**Shear modulus, transverse speed of sound, elastic constant C12 and volume per atom of crystals of space group P-62m**

The data set covers 13 crystals of space group P-62m. For each of them the table gives the shear modulus, transverse speed of sound, elastic constant C12 and volume per atom, calculated with MACE-MPA-0 in MACE.

| crystal | shear modulus (GPa) | transverse speed of sound (km/s) | C12 (GPa) | volume per atom (Å³) |
|---|---|---|---|---|
| ThInIr | 39.10 | 1.7 | 94 | 22.87 |
| FeMoB | 122.67 | 3.7 | 138 | 10.25 |
| Hf3Sb2S3 | 35.54 | 2.1 | 62 | 22.46 |
| LaInPt | 34.38 | 1.8 | 52 | 24.32 |
| LaInAu | 28.07 | 1.7 | 38 | 26.02 |
| Pt6SiGe2 | 32.66 | 1.4 | 211 | 15.38 |
| Sc10Si3Ge3 | 64.76 | 4.1 | 42 | 20.04 |
| ZrTiGe | 78.75 | 3.5 | 97 | 17.99 |
| Ti3Ir3Si2Ge | 74.17 | 2.7 | 132 | 14.92 |
| CoMoGe | 70.66 | 2.7 | 170 | 13.25 |
| Cu2Si | 31.97 | 2.1 | 117 | 12.33 |
| Ta2WN3 | 76.40 | 2.3 | 366 | 10.97 |
| Li6NiPb2 | 13.08 | 1.6 | 14 | 18.72 |

In this table LaInAu reaches the largest volume per atom, 26.02 Å³, while FeMoB has the smallest volume per atom, 10.25 Å³. The elastic constant C12 and the volume per atom tend to run against each other: where the elastic constant C12 is higher, the volume per atom is mostly smaller. Against this tendency, the volume per atom of ThInIr (22.87 Å³) is larger than that of Li6NiPb2 (18.72 Å³), although ThInIr has a higher elastic constant C12 (94 GPa against 14 GPa). The mean volume per atom comes to 24.40 Å³ over the 3 crystals that contain indium, and to 15.63 Å³ over all others.